Minimum direct gap, electron affinity and ionisation energy: values for sheets that contain selenium

This table collects calculated minimum direct gap, electron affinity and ionisation energy for 13 sheets that contain selenium. All values come from r2SCAN+D3(BJ) calculations carried out in GPAW 26.7.0. The calculations start from structures relaxed beforehand with PBE+D3(BJ).

| crystal | form | minimum direct gap (eV) | electron affinity (eV) | ionisation energy (eV) |
|---|---|---|---|---|
| GaSe | turned 180°, Se over Se | 2.22 | 3.70 | 5.87 |
| Al2SeS | single layer | 3.08 | 3.91 | 6.31 |
| HgSnSe2 | single layer | 1.74 | 4.20 | 5.82 |
| InSe | single layer | 2.10 | 4.25 | 6.30 |
| Bi2Te2Se | single layer | 1.49 | 4.39 | 5.58 |
| BiSbTeSe2 | single layer | 1.38 | 4.56 | 5.75 |
| Bi2TeSe2 | 2 layers | 0.98 | 4.70 | 5.68 |
| Sb2Se3 | single layer | 1.03 | 4.74 | 5.57 |
| Bi2Se3 | 3 layers | 0.60 | 5.06 | 5.65 |
| SnSe2 | 2 layers | 1.18 | 5.34 | 6.23 |
| GeSn2Se6 | single layer | 0.60 | 5.49 | 6.10 |
| GeSnSe2S2 | 3 layers | 0.58 | 5.60 | 6.01 |
| GeSnSe4 | 3 layers | 0.52 | 5.76 | 5.98 |

Within this set, knowing the minimum direct gap of a crystal says little about its ionisation energy. Splitting the table gives a mean ionisation energy of 5.67 eV for the 4 crystals that contain bismuth and of 6.02 eV for all others. At one end of the range stands Al2SeS, with an ionisation energy of 6.31 eV. At the other stands Sb2Se3, with 5.57 eV.